Calculated elastic constant C44, mean nearest-neighbour distance and elastic constant C11 of crystals with the half-Heusler structure

The table below lists elastic constant C44, mean nearest-neighbour distance and elastic constant C11 for 13 crystals with the half-Heusler structure. All values were calculated at the SevenNet-0 level with SevenNet 0.13.0.

```
crystal  C44 (GPa)  mean nearest-neighbour distance (Å)  C11 (GPa)
MgHgBi           5                                 3.04         47
LuCdSn           2                                 2.97         48
KInIr           17                                 2.95         84
CaMgGe          17                                 2.94         82
AlInAu           8                                 2.77         91
AlInCu          14                                 2.64         96
TiNiSn          28                                 2.58        186
AlCuAg          15                                 2.57        106
HfNiSi          39                                 2.51        227
PdPtSi          43                                 2.48        228
NiPtSi          33                                 2.40        212
CoPtSi          47                                 2.40        253
CoSiGe          18                                 2.38        161
```

There is a tendency for the elastic constant C11 to be lower in crystals whose mean nearest-neighbour distance is larger, with some exceptions. HfNiSi and CoSiGe do not follow this tendency. HfNiSi has the larger mean nearest-neighbour distance (2.51 Å against 2.38 Å), but its elastic constant C11 (227 GPa) is higher than that of CoSiGe (161 GPa). With almost equal mean nearest-neighbour distances, 2.40 Å for CoPtSi and 2.38 Å for CoSiGe, the two crystals differ clearly in elastic constant C11, at 253 GPa and 161 GPa.